# Calculated band gap and formation energy of crystals that contain potassium

The calculations used PBEsol as implemented in Quantum ESPRESSO 7.5. They were carried out for 10 crystals that contain potassium. The table gives the resulting band gap and formation energy. Mean atomic masses come from the formulas alone. No calculation was needed for them.

| crystal | mean atomic mass (u) | band gap (eV) | formation energy (eV/atom) |
|---|---|---|---|
| KLiZnS2 (I-4m2) | 35 | 2.51 | -1.15 |
| CsKY2Cd2N4 (I-42m) | 63 | 0.22 | -0.42 |
| KTiCuN2 (P-4m2) | 36 | 1.04 | -0.67 |
| Cs2RbKS6 (Cm) | 58 | 1.35 | -0.87 |
| KNaMg2As2 (P4mm) | 43 | 0.97 | -0.64 |
| K6CuAuO2 (P-6m2) | 53 | 0.87 | -0.50 |
| KLaSi2O6 (Pmn2_1) | 33 | 2.74 | -2.59 |
| K2PdH4 (I4/mmm) | 27 | 2.63 | -0.32 |
| KBC7 (Amm2) | 15 | 0.45 | -0.12 |
| K3Li5S4 (P-43m) | 23 | 2.75 | -1.04 |

Sorted by formation energy, the table starts with KLaSi2O6 at -2.59 eV/atom. It ends with KBC7 at -0.12 eV/atom. Where the formation energy is higher, the band gap is mostly smaller. Compare K2PdH4 with KTiCuN2. K2PdH4 has the higher formation energy of the two, -0.32 eV/atom against -0.67 eV/atom. Its band gap is still larger, 2.63 eV against 1.04 eV. This pair is an exception.

PBEsol usually gives band gaps below the measured values.